I run LDA calculations in SIESTA 5.4.2 for 9 crystals that contain silver, and the table shows the resulting density and mean nearest-neighbour distance. No calculation goes into the mean atomic mass. The formula fixes it.

```
crystal       structure  mean atomic mass (u)  density (g/cm³)  mean nearest-neighbour distance (Å)
VAg4O4              I-4                 60.71             7.28                                1.939
Ag4Ru              I4/m                106.51            11.36                                2.779
Al2CuAgTe4          I-4                 91.97             5.45                                2.597
RbY2AgF8           P2/m                 43.59             4.92                                2.250
AgAuHgSiTe4         I-4                130.49             7.34                                2.615
AlAg             P4/mmm                 67.43             7.12                                2.790
InAg5AuSn    I2_12_12_1                121.23            11.47                                2.897
MgAg2GeTe4          I-4                102.88             5.64                                2.663
Li3Ag2F5         I4/mmm                 33.16             5.54                                1.993
```

The mean nearest-neighbour distance ranges from 1.939 Å for VAg4O4 up to 2.897 Å for InAg5AuSn. On the whole, the mean nearest-neighbour distance rises with the mean atomic mass: where the mean atomic mass is higher, the mean nearest-neighbour distance tends to be larger too. Compare AgAuHgSiTe4 with AlAg. The mean atomic mass is 130.49 u for AgAuHgSiTe4 and 67.43 u for AlAg. The mean nearest-neighbour distance is 2.615 Å and 2.790 Å. So AgAuHgSiTe4 has the higher mean atomic mass and yet the smaller mean nearest-neighbour distance.

Calculations of this kind cannot show that all of these crystals can be made. Some of them exist only on paper.